## Calculated density and lattice parameter a across crystals of the Cu3Au type

For 10 crystals of the Cu3Au type, the table gives the density and lattice parameter a that VASP yields at the PBEsol+D4 level. We derive the mean atomic mass from the formula, not from the calculations.

\begin{tabular}{lrrr}
\hline
crystal & density (g/cm³) & mean atomic mass (u) & a (Å) \\
\hline
ScAl3 & 3.2 & 31.48 & 4.05 \\
AlNi3 & 7.9 & 50.77 & 3.50 \\
YbAl3 & 5.9 & 63.50 & 4.15 \\
ScGa3 & 6.6 & 63.53 & 4.00 \\
ScRu3 & 10.0 & 87.04 & 3.86 \\
Cu3Au & 12.8 & 96.90 & 3.69 \\
In3As & 7.4 & 104.85 & 4.54 \\
In3Se & 7.1 & 105.86 & 4.62 \\
Sn3Se & 7.4 & 108.78 & 4.61 \\
InSb3 & 7.8 & 120.03 & 4.68 \\
\hline
\end{tabular}

Crystals with a larger lattice parameter a mostly have a higher mean atomic mass as well. An exception is ScAl3, whose lattice parameter a of 4.05 Å is larger than that of Cu3Au (3.69 Å), while its mean atomic mass, 31.48 u, is lower than that of Cu3Au, 96.90 u. Another exception involves YbAl3 and ScRu3. Although the lattice parameter a of YbAl3 is larger (4.15 Å against 3.86 Å), the mean atomic mass of YbAl3 is lower than that of ScRu3 (63.50 u against 87.04 u). The mean lattice parameter a reaches 4.61 Å among the 3 crystals that contain indium and 3.98 Å among the rest. The table places InSb3 at the top in lattice parameter a, with 4.68 Å, and AlNi3 at the bottom, with 3.50 Å.